### Table of maximum gap near the Fermi level and defect formation energy for point defects in crystals that contain silicon

Calculations with PBE in Quantum ESPRESSO were carried out for 15 point defects in crystals that contain silicon, and the resulting maximum gap near the Fermi level and defect formation energy are tabulated below.

<table>
<tr><th>crystal</th><th>crystal structure</th><th>defect</th><th>max. gap near the Fermi level (eV)</th><th>defect formation energy (eV)</th></tr>
<tr><td>Si11Ge</td><td>Pmm2</td><td>O interstitial, cell of 25 atoms</td><td>0.6</td><td>-2.6</td></tr>
<tr><td>ZnSiN2</td><td>R3m</td><td>Cu interstitial, cell of 29 atoms</td><td>0.5</td><td>5.0</td></tr>
<tr><td>SiO2</td><td>Pna2_1</td><td>Li interstitial, cell of 25 atoms</td><td>5.3</td><td>1.5</td></tr>
<tr><td>HfSi2SnO8</td><td>Cmm2</td><td>H interstitial, cell of 25 atoms</td><td>2.3</td><td>1.6</td></tr>
<tr><td>Zn2SiO4</td><td>I-42d</td><td>Cu interstitial, cell of 29 atoms</td><td>1.5</td><td>3.9</td></tr>
<tr><td>SnSiO4</td><td>P2_1</td><td>O interstitial, cell of 25 atoms</td><td>1.7</td><td>1.4</td></tr>
<tr><td>Si7Ge3</td><td>Cm</td><td>Ge-on-Si antisite (site 4 of 7), cell of 30 atoms</td><td>0.7</td><td>0.0</td></tr>
<tr><td>TiSiO4</td><td>I-4</td><td>Li interstitial, cell of 25 atoms</td><td>3.8</td><td>0.0</td></tr>
<tr><td>Ga2SiO5</td><td>Pnma</td><td>Si interstitial, cell of 33 atoms</td><td>0.9</td><td>4.2</td></tr>
<tr><td>Si2GeN4</td><td>Pm</td><td>Ge vacancy (site 2 of 2), cell of 27 atoms</td><td>2.8</td><td>8.6</td></tr>
<tr><td>Si4GeSnN8</td><td>R3m</td><td>N vacancy (next to 3 Si and 1 Sn), cell of 27 atoms</td><td>0.7</td><td>2.6</td></tr>
<tr><td>Si3Ge3N8</td><td>R-3m</td><td>Ge-on-Si antisite (6-fold site), cell of 28 atoms</td><td>1.7</td><td>2.5</td></tr>
<tr><td>SiC</td><td>P3m1</td><td>C vacancy (site 4 of 5), cell of 39 atoms</td><td>0.6</td><td>3.4</td></tr>
<tr><td>TiSiC2</td><td>P6_3mc</td><td>H interstitial, cell of 33 atoms</td><td>1.0</td><td>0.6</td></tr>
<tr><td>SiGeO4</td><td>P2_1/c</td><td>Ge-on-Si antisite, cell of 36 atoms</td><td>2.6</td><td>3.1</td></tr>
</table>

The maximum gap near the Fermi level and the defect formation energy do not appear to be related in any clear way here. A maximum gap near the Fermi level of 5.3 eV is calculated for the Li interstitial in SiO2, the largest value in the table. The smallest, 0.5 eV, belongs to the Cu interstitial in ZnSiN2. Only neutral defects are considered, and the pure elements serve as the source and sink of the exchanged atoms.